Calculated density of states near the Fermi level, volume per atom and formation energy across crystals that contain nickel

The table lists the density of states near the Fermi level, volume per atom and formation energy of 18 crystals that contain nickel, which we calculate with PBEsol in VASP 6.6.1.

| crystal | structure | DOS within 0.2 eV of the Fermi level (states/eV per atom) | volume per atom (Å³) | formation energy (eV/atom) |
|---|---|---|---|---|
| CoNi7 | Fm-3m | 1.56 | 10.37 | 0.0066 |
| CoNi3SiGe | P3m1 | 0.57 | 10.92 | −0.4255 |
| Fe2Ni | cubic Laves | 0.87 | 11.11 | 0.1838 |
| Ni3P | P6_322 | 0.40 | 11.93 | −0.1848 |
| Ni3PtSi4 | R3 | 0.38 | 12.03 | −0.4582 |
| Al2GaInNi4 | Pmmm | 0.43 | 12.58 | −0.4597 |
| NiPd | R-3m | 1.59 | 12.71 | 0.0704 |
| Ni2IrRuSi4 | Pm | 0.35 | 12.78 | −0.6301 |
| Al5NiRh4 | P4/m | 0.41 | 12.89 | −0.9890 |
| MnFe3NiPt3 | P2/m | 0.76 | 13.02 | −0.1544 |
| NiIr3Si4 | Pm | 0.25 | 13.68 | −0.7086 |
| Ni2AuPtSi4 | Pm | 0.38 | 13.84 | −0.4102 |
| Ni2PdSi6 | I4/mmm | 0.32 | 13.98 | −0.3897 |
| Ni2Ir3RuSi3 | P3m1 | 0.68 | 14.07 | −0.1956 |
| CaNi2 | cubic Laves | 0.87 | 14.73 | −0.1792 |
| Ti2NiSi6 | I4/mmm | 0.47 | 14.96 | −0.4353 |
| In5Ni4Cu | P4/m | 0.37 | 15.18 | −0.1014 |
| NiSbSe4 | P2/m | 0.48 | 20.76 | −0.2012 |

Crystals with a higher formation energy mostly have a higher density of states near the Fermi level as well. In5Ni4Cu and CoNi3SiGe run against this tendency: In5Ni4Cu has the higher formation energy of the two (−0.1014 eV/atom against −0.4255 eV/atom), yet its density of states near the Fermi level, 0.37 states/eV per atom, is lower than that of CoNi3SiGe, 0.57 states/eV per atom. The density of states near the Fermi level ranges from 0.25 states/eV per atom for NiIr3Si4 to 1.59 states/eV per atom for NiPd. For the 8 crystals that contain silicon, the mean density of states near the Fermi level is 0.42 states/eV per atom, while the remaining crystals average 0.77 states/eV per atom.